This table gives calculated values of the density, band gap and effective hole mass for 7 crystals that contain selenium. The calculations used PBEsol and were carried out in VASP. The mean atomic mass given in the table is not a result of the calculations. It follows directly from the chemical formula.

```
crystal	structure	density (g/cm³)	band gap (eV)	mean atomic mass (u)	hole mass (mₑ)
Ag4SeSO8	F222	5.7	0.49	47.89	1.23
ZnCd3SeS3	Pm	5.0	1.09	72.22	0.31
Mg3Zn4Cd2Se9	Cm	4.7	1.26	70.56	0.27
VCu3SeS3	R3m	4.5	0.96	52.09	0.63
MgZn3Se2S2	P3m1	4.2	1.48	55.31	0.41
Mg4Zn4Se3S5	R3m	3.6	1.75	47.25	0.43
Mg5CdSe4S2	Cm	3.4	2.36	51.16	0.56
```

In general, the density tends to be lower where the band gap is larger. ZnCd3SeS3 and VCu3SeS3 do not follow the tendency. The band gap is 1.09 eV for ZnCd3SeS3 and 0.96 eV for VCu3SeS3, so larger for ZnCd3SeS3, while the density of ZnCd3SeS3 (5.0 g/cm³) is higher than that of VCu3SeS3 (4.5 g/cm³).

The values of the band gap span the interval between 0.49 eV, found for Ag4SeSO8, and 2.36 eV, found for Mg5CdSe4S2. Taken as a group, the 4 crystals that contain magnesium reach a mean band gap of 1.71 eV. The mean for the rest of the table is 0.85 eV.